For 8 crystals that contain aluminium I calculated the elastic constant C12, elastic constant C11, Poisson's ratio and density with PET-OMat-S, running the calculations in UPET. The table lists the results.

<table>
<tr><th>crystal</th><th>structure</th><th>C12 (GPa)</th><th>C11 (GPa)</th><th>Poisson's ratio</th><th>density (g/cm³)</th></tr>
<tr><td>AlGa2B2P5</td><td>R3m</td><td>51.15</td><td>176</td><td>0.243</td><td>3.343</td></tr>
<tr><td>AlGeAsSe</td><td>P4/mmm</td><td>58.10</td><td>131</td><td>0.251</td><td>5.166</td></tr>
<tr><td>TiAl2Ag</td><td>P4/mmm</td><td>69.32</td><td>170</td><td>0.274</td><td>5.356</td></tr>
<tr><td>AlSb2P3</td><td>P-3m1</td><td>48.34</td><td>136</td><td>0.278</td><td>4.950</td></tr>
<tr><td>LiAl2Rh</td><td>Heusler</td><td>105.52</td><td>144</td><td>0.311</td><td>4.962</td></tr>
<tr><td>Ti6AlNi</td><td>Pm-3</td><td>69.56</td><td>200</td><td>0.324</td><td>4.880</td></tr>
<tr><td>AlGaNiPd</td><td>P4mm</td><td>124.58</td><td>177</td><td>0.358</td><td>8.053</td></tr>
<tr><td>AlCu2Ag</td><td>Heusler</td><td>115.58</td><td>123</td><td>0.404</td><td>7.752</td></tr>
</table>

I find the highest density for AlGaNiPd (8.053 g/cm³) and the lowest density for AlGa2B2P5 (3.343 g/cm³). As a rule, the density is higher where the elastic constant C12 is higher, though not in every case. Against this tendency, the density of LiAl2Rh (4.962 g/cm³) is lower than that of TiAl2Ag (5.356 g/cm³), although LiAl2Rh has a higher elastic constant C12 (105.52 GPa against 69.32 GPa). I see the same kind of exception for Ti6AlNi and AlGeAsSe. With 69.56 GPa, Ti6AlNi has a higher elastic constant C12 than AlGeAsSe with 58.10 GPa, but its density of 4.880 g/cm³ is lower than the 5.166 g/cm³ of AlGeAsSe.